Calculated Debye temperature, formation energy, Poisson's ratio and longitudinal speed of sound of crystals that contain palladium

Below are Debye temperature, formation energy, Poisson's ratio and longitudinal speed of sound for 9 crystals that contain palladium, as obtained from calculations with r2SCAN in the unnamed plane-wave code.

| crystal | elastic Debye temperature (K) | formation energy (eV/atom) | Poisson's ratio | longitudinal speed of sound (km/s) |
|---|---|---|---|---|
| VPd2 (Immm) | 387.6 | −0.280 | 0.3305 | 5.575 |
| PdPt3Te8 (R-3) | 204.1 | −0.277 | 0.3532 | 3.719 |
| Cr2Pd5Pt (I4/mmm) | 320.5 | −0.176 | 0.3323 | 4.694 |
| PdIr3 (Cu3Au type) | 376.7 | 0.204 | 0.3003 | 5.152 |
| AgPdSnSb (P3m1) | 196.3 | −0.214 | 0.3661 | 3.572 |
| PdPt3Se8 (R-3) | 222.4 | −0.221 | 0.3780 | 4.043 |
| Pd3PtSe8 (R-3) | 169.3 | −0.266 | 0.4278 | 3.835 |
| FeNiPd2 (P4/mmm) | 392.0 | −0.118 | 0.3183 | 5.393 |
| PdSnH6 (R-3) | 316.7 | 0.214 | 0.0106 | 3.138 |

Crystals with a higher formation energy tend to have a lower Poisson's ratio. AgPdSnSb and VPd2 do not follow this tendency. AgPdSnSb has the higher formation energy (−0.214 eV/atom against −0.280 eV/atom), but its Poisson's ratio is higher (0.3661 against 0.3305). The 4 crystals that contain platinum have a mean formation energy of −0.235 eV/atom. For the others the mean is −0.039 eV/atom.